Ionisation energy, electron affinity and band gap of films that contain sodium

The table below gives the ionisation energy, electron affinity and band gap of 9 films that contain sodium. All values come from PBE0@PBE calculations carried out in GPAW. A relaxation with PBEsol precedes these calculations and fixes the crystal structures.

```
crystal,crystal structure,film,ionisation energy (eV),electron affinity (eV),band gap (eV)
NaSrAs(10-10),P-62m,13.5 Å,3.561,1.9,1.69
Na2CdSnSe4(010),C2/m,6.0 Å,5.534,3.2,2.29
NaInTe2(101),I4/mcm,5.4 Å,4.990,2.5,2.45
NaSbTe2(11-20),R-3m,4.4 Å,5.167,2.5,2.66
NaS(10-10),P-62m,4.4 Å,4.461,1.4,3.02
NaNbO3(11-20),R3c,11.0 Å,8.051,2.9,5.11
NaC(110),I4_1/acd,11.8 Å,6.263,1.1,5.18
NaMgF3(100),Pnma,11.0 Å,10.340,1.5,8.88
NaPF6(001),Fm-3m,11.7 Å,11.647,1.4,10.27
```

The band gap spans a range from 1.69 eV for NaSrAs(10-10) to 10.27 eV for NaPF6(001). A higher ionisation energy tends to go with a larger band gap in this table. Compare Na2CdSnSe4(010) with NaS(10-10). The ionisation energy of Na2CdSnSe4(010) is higher (5.534 eV against 4.461 eV), while its band gap is smaller (2.29 eV against 3.02 eV).